Below you'll find the band gaps of 12 crystals that contain magnesium. Everything was calculated in VASP 6.6.1 at the PBEsol level. The mean atomic mass is fixed by the formula alone and isn't an output of the calculations.

```
crystal              band gap (eV)  mean atomic mass (u)
MgPbO2 (P6_3/mmc)              0.1                 65.88
MgZn3O4 (Cm)                   1.2                 35.56
MgS (Cc)                       3.1                 28.18
MgS (Immm)                     2.7                 28.18
MgSi3 (I4/mmm)                 0.0                 27.14
MgSi (P4/mmm)                  0.0                 26.20
Mg3MnF8 (Cmmm)                 0.0                 23.32
Mg2C (antifluorite)            0.7                 20.21
MgO (P4mm)                     4.6                 20.15
MgO (Amm2)                     4.6                 20.15
MgO2 (R-3m)                    2.5                 18.77
MgB2 (P6/mmm)                  0.0                 15.31
```

If you split off the 5 crystals that contain oxygen, their average band gap is 2.6 eV, compared with 0.9 eV for the others. Sorting by band gap doesn't put mean atomic mass in any recognisable order here. Measured band gaps are usually larger than those calculated with PBEsol.